For 6 crystals that contain silver, the following table gives the density of states near the Fermi level and Fermi velocity. These values come from calculations with r2SCAN+rVV10, carried out in VASP 6.6.1. The structures used here were not relaxed with the same method but had been relaxed beforehand with PBEsol. The mean atomic mass given in the table is not a result of the calculations but follows directly from the chemical formula.

```
crystal         DOS within 0.2 eV of the Fermi level (states/eV per atom)  mean Fermi velocity (×10⁵ m/s)  mean atomic mass (u)
Al2NiAg (R-3m)                                                      0.350                           7.652                    55
AgO (P4_2/mmc)                                                      0.415                           3.773                    62
TiAg (P4/nmm)                                                       0.529                           4.262                    78
NiAgSbCl (R3m)                                                      0.552                           3.345                    81
AgAsPI (Pmm2)                                                       0.351                           7.465                    85
In3Ag (I4/mmm)                                                      0.397                          13.186                   113
```

A general trend links the two properties, in that a higher density of states near the Fermi level usually comes with a lower Fermi velocity. Compare TiAg with AgO: TiAg has the higher density of states near the Fermi level, 0.529 states/eV per atom against 0.415 states/eV per atom, while its Fermi velocity of 4.262 ×10⁵ m/s is higher than the 3.773 ×10⁵ m/s of AgO.